For 8 crystals that contain strontium, the effective hole mass, effective electron mass and band gap were calculated with rev-vdW-DF2 in Quantum ESPRESSO and are given in the table.

| crystal | hole mass (mₑ) | electron mass (mₑ) | band gap (eV) |
|---|---|---|---|
| Sr2Bi2Se5 (P-3m1) | 0.4 | 0.19 | 0.6 |
| SrPbSbI (R3m) | 0.5 | 0.34 | 1.3 |
| SrPbAsI (R3m) | 0.6 | 0.37 | 1.4 |
| SrSnO2 (P2_1/m) | 3.3 | 0.95 | 1.7 |
| SrSnF4 (P4/nmm) | 2.3 | 0.69 | 3.5 |
| SrSnI2Br2 (R3m) | 2.1 | 0.41 | 2.0 |
| Sr2Pb2SO3 (Fmm2) | 0.3 | 0.33 | 0.6 |
| Na4SrTe2F2 (P4/mmm) | 1.0 | 0.38 | 0.5 |

The effective hole mass and the effective electron mass tend to rise together across the table. Sr2Bi2Se5 and Sr2Pb2SO3 are one exception to this tendency: Sr2Bi2Se5 has the larger effective hole mass (0.4 mₑ against 0.3 mₑ), yet its effective electron mass is smaller (0.19 mₑ against 0.33 mₑ). Of all entries, SrSnO2 has the largest effective hole mass (3.3 mₑ) and Sr2Pb2SO3 the smallest effective hole mass (0.3 mₑ).